This table holds calculated density and volume per atom for 17 crystals of two elements. The calculations used AM05 and were run in GPAW 26.7.0. Mean atomic masses are given from the formula and are not calculation results.

\begin{tabular}{lrrrr}
\hline
crystal & structure & density (g/cm³) & mean atomic mass (u) & volume per atom (Å³) \\
\hline
NbW & rock salt & 12.5 & 138.4 & 18.4 \\
PtSe2 & CdI2 type & 9.6 & 117.7 & 20.4 \\
NaBi & P4/mmm & 6.8 & 116.0 & 28.3 \\
SbAs & R3m & 6.5 & 98.3 & 25.2 \\
CdSe & wurtzite & 5.6 & 95.7 & 28.4 \\
MoSe2 & P6\_3/mmc & 6.2 & 84.6 & 22.5 \\
TiSe2 & CdI2 type & 5.3 & 68.6 & 21.6 \\
MoP & WC type & 7.5 & 63.5 & 14.1 \\
TiSe & CsCl type & 6.7 & 63.4 & 15.6 \\
ZrC & zinc blende & 5.4 & 51.6 & 15.9 \\
GaP & wurtzite & 4.1 & 50.3 & 20.6 \\
SnO2 & rutile & 6.9 & 50.2 & 12.1 \\
ZnS & wurtzite & 4.2 & 48.7 & 19.4 \\
GaN & wurtzite & 5.9 & 41.9 & 11.8 \\
RuB2 & Pmmn & 7.7 & 40.9 & 8.8 \\
ZrB2 & P6/mmm & 6.2 & 37.6 & 10.0 \\
SiO2 & R32 & 2.0 & 20.0 & 16.4 \\
\hline
\end{tabular}

The volume per atom ranges from 8.8 Å³ for RuB2 to 28.4 Å³ for CdSe. The mean atomic mass and the volume per atom tend to increase together in this table.

The tendency does not hold for NbW and MoSe2. Here NbW has the higher mean atomic mass, 138.4 u against 84.6 u, but a smaller volume per atom, 18.4 Å³ against 22.5 Å³. With 50.3 u and 50.2 u, the mean atomic masses of GaP and SnO2 nearly match. Their volumes per atom, 20.6 Å³ and 12.1 Å³, do not.